Using LAMMPS, rigid-ion Morse calculations were carried out for 7 crystals of space group Im-3m that contain oxygen. The table holds their calculated density and volume per atom. The mean atomic masses were derived from the formulas alone.

```
crystal      density (g/cm³)  mean atomic mass (u)  volume per atom (Å³)
BaCa3Ti4O12              4.5                    32                11.754
Sr4ZrTi3O12              5.1                    39                12.627
Sr4Zr3TiO12              5.2                    43                13.821
Ba4ZrTi3O12              6.1                    49                13.276
Ba3SrZr4O12              6.0                    53                14.680
Ba4Zr3TiO12              6.2                    53                14.286
Ba3SrSn4O12              7.0                    58                13.896
```

The volume per atom mostly rose with the mean atomic mass across the table. Against this, Ba3SrSn4O12 had a higher mean atomic mass than Ba3SrZr4O12 (58 u and 53 u), while its volume per atom was smaller (13.896 Å³ and 14.680 Å³). The largest volume per atom in the table belonged to Ba3SrZr4O12 (14.680 Å³), the smallest to BaCa3Ti4O12 (11.754 Å³).